Calculations with MACE-MPA-0 in MACE 0.3.16 gave the lattice parameter a, density and formation energy of 15 crystals of space group P-4m2 that contain silver, which are listed in the table. The mean atomic mass was worked out from the formula and was not part of the computed results.

\begin{tabular}{lrrrr}
\hline
crystal & a (Å) & density (g/cm³) & mean atomic mass (u) & formation energy (eV/atom) \\
\hline
Ta2GaAg5 & 4.60 & 11.71 & 121 & 0.3641 \\
La2CuAgSb4 & 4.44 & 7.42 & 117 & -0.7306 \\
Ta2Ga3Ag3 & 4.57 & 10.99 & 112 & 0.2615 \\
In3AgSb2Se2 & 4.55 & 5.43 & 107 & -0.2674 \\
La2CuAgAs4 & 4.08 & 7.09 & 94 & -0.8330 \\
La2CuAgGe4 & 4.13 & 6.73 & 92 & -0.4306 \\
Ni3Ag3Sn2 & 4.42 & 9.63 & 92 & 0.0046 \\
Al2CuAg2Ir & 4.46 & 7.97 & 88 & -0.0948 \\
In3AgP2Se2 & 4.25 & 5.01 & 84 & -0.3235 \\
In3AgSe2N2 & 3.82 & 6.13 & 80 & -0.1004 \\
Mn2Ni3Ag3 & 3.86 & 8.80 & 76 & 0.1698 \\
Cs2K3AgTeO2 & 5.81 & 3.42 & 72 & -1.0310 \\
Na3Ag3I2O2 & 4.73 & 5.49 & 68 & -0.8256 \\
Rb3K3Ag2O2 & 5.48 & 3.14 & 62 & -0.6025 \\
CuAgH2O2 & 4.62 & 5.42 & 34 & -0.5217 \\
\hline
\end{tabular}

Where the formation energy was higher, the density was mostly higher too. In3AgP2Se2 and La2CuAgAs4 did not fit this. The formation energy of In3AgP2Se2 was higher (-0.3235 eV/atom against -0.8330 eV/atom), but its density, 5.01 g/cm³, was lower than the 7.09 g/cm³ of La2CuAgAs4. Of all entries, Ta2GaAg5 had the highest formation energy, at 0.3641 eV/atom, and Cs2K3AgTeO2 the lowest, at -1.0310 eV/atom. The 4 crystals that contain oxygen averaged -0.7452 eV/atom in formation energy, while all other crystals averaged -0.1800 eV/atom.